The table lists the distance to the site's neighbours and change in volume per atom of 7 point defects in crystals that contain rhenium, calculated with r2SCAN+rVV10 in the unnamed code.

\begin{tabular}{lrrrr}
\hline
crystal & crystal structure & defect & mean distance to neighbours (Å) & change in volume (\%) \\
\hline
ReMo3S8 & Pmm2 & Bi-doped, cell of 24 atoms & 2.62 & 4.92 \\
ReWTeS3 & P2\_1/m & Se-doped, cell of 24 atoms & 2.53 & 0.65 \\
Re3WO12 & Pmm2 & 4.17\% N & 1.68 & 0.18 \\
ReMo3Te8 & Pmm2 & 3.12\% Sb & 2.76 & -0.57 \\
ReW6 & C2/m & 4.17\% V & 2.70 & -0.64 \\
VReMo2Te8 & Pmm2 & 12.5\% Br & 2.64 & -1.08 \\
ReW3SeS7 & P3m1 & F-doped, cell of 36 atoms & 2.28 & -1.26 \\
\hline
\end{tabular}

- The table shows no clear relation between the distance to the site's neighbours and the change in volume per atom.
- Bi-doped ReMo3S8 and VReMo2Te8 with 12.5% Br have nearly the same distance to the site's neighbours, 2.62 Å and 2.64 Å, but clearly different changes in volume per atom, 4.92 % and -1.08 %.
- The change in volume per atom ranges from -1.26 % for F-doped ReW3SeS7 up to 4.92 % for Bi-doped ReMo3S8.
- Averaged over the 3 crystals that contain sulfur, the change in volume per atom is 1.44 %. The other crystals average -0.53 %.